Table of elastic constant C12, Fermi velocity, longitudinal speed of sound and density of states near the Fermi level for crystals that contain rhodium

Here are 10 crystals that contain rhodium with their elastic constant C12, Fermi velocity, longitudinal speed of sound and density of states near the Fermi level. The values come from LDA calculations run in GPAW 26.7.0.

```
crystal             C12 (GPa)  mean Fermi velocity (×10⁵ m/s)  longitudinal speed of sound (km/s)  DOS within 0.2 eV of the Fermi level (states/eV per atom)
Al2CuRh (P4/mmm)          140                           7.553                               6.204                                                      0.282
Al3Rh (Cu3Au type)        118                           6.497                               6.375                                                      0.311
LiMgRhSn (F-43m)           89                           7.886                               5.025                                                      0.402
NbRhIr2 (P4/mmm)          223                           6.236                               6.041                                                      0.415
TaRh3 (Cu3Au type)        220                           5.456                               6.125                                                      0.518
VRh3 (Cu3Au type)         215                           4.911                               6.909                                                      0.589
NbRh (P4/mmm)             140                           6.326                               5.931                                                      0.796
NbCo2Rh (P4/mmm)          223                           3.231                               6.800                                                      0.847
TiRh3 (Cu3Au type)        209                           4.159                               6.589                                                      0.899
FeRh (CsCl type)          191                           2.930                               5.555                                                      1.296
```

There is a rough inverse trend. A higher Fermi velocity usually comes with a lower elastic constant C12. NbRhIr2 and FeRh go against this. NbRhIr2 has the higher Fermi velocity of the two (6.236 ×10⁵ m/s against 2.930 ×10⁵ m/s), yet its elastic constant C12 is higher: 223 GPa against 191 GPa.